GPAW was used with r2SCAN to calculate the lattice parameter a, Fermi velocity and density of states near the Fermi level of the 9 crystals of the CsCl type that contain indium tabulated below. Mean atomic masses are included for reference and are derived from the formulae, not from the calculations.

```json
[
  {"crystal": "SrIn", "a (Å)": 4.05, "mean Fermi velocity (×10⁵ m/s)": 8.5, "DOS within 0.2 eV of the Fermi level (states/eV per atom)": 0.52, "mean atomic mass (u)": 101},
  {"crystal": "InPb", "a (Å)": 3.86, "mean Fermi velocity (×10⁵ m/s)": 13.4, "DOS within 0.2 eV of the Fermi level (states/eV per atom)": 0.49, "mean atomic mass (u)": 161},
  {"crystal": "YIn", "a (Å)": 3.75, "mean Fermi velocity (×10⁵ m/s)": 4.8, "DOS within 0.2 eV of the Fermi level (states/eV per atom)": 0.47, "mean atomic mass (u)": 102},
  {"crystal": "MgIn", "a (Å)": 3.57, "mean Fermi velocity (×10⁵ m/s)": 14.5, "DOS within 0.2 eV of the Fermi level (states/eV per atom)": 0.38, "mean atomic mass (u)": 70},
  {"crystal": "HfIn", "a (Å)": 3.50, "mean Fermi velocity (×10⁵ m/s)": 4.2, "DOS within 0.2 eV of the Fermi level (states/eV per atom)": 1.11, "mean atomic mass (u)": 147},
  {"crystal": "InAg", "a (Å)": 3.46, "mean Fermi velocity (×10⁵ m/s)": 12.4, "DOS within 0.2 eV of the Fermi level (states/eV per atom)": 0.37, "mean atomic mass (u)": 111},
  {"crystal": "ZnIn", "a (Å)": 3.45, "mean Fermi velocity (×10⁵ m/s)": 16.5, "DOS within 0.2 eV of the Fermi level (states/eV per atom)": 0.39, "mean atomic mass (u)": 90},
  {"crystal": "InS", "a (Å)": 3.44, "mean Fermi velocity (×10⁵ m/s)": 11.3, "DOS within 0.2 eV of the Fermi level (states/eV per atom)": 0.23, "mean atomic mass (u)": 73},
  {"crystal": "LiIn", "a (Å)": 3.37, "mean Fermi velocity (×10⁵ m/s)": 13.0, "DOS within 0.2 eV of the Fermi level (states/eV per atom)": 0.28, "mean atomic mass (u)": 61}
]
```

Across the set, lattice parameter a ranges from 3.37 Å for LiIn to 4.05 Å for SrIn. On the whole, lattice parameter a and density of states near the Fermi level rise together: where the lattice parameter a is larger, the density of states near the Fermi level tends to be higher as well. The trend does not hold for InPb and HfIn. Although InPb has the larger lattice parameter a of the two (3.86 Å versus 3.50 Å), its density of states near the Fermi level of 0.49 states/eV per atom is lower than that of HfIn (1.11 states/eV per atom).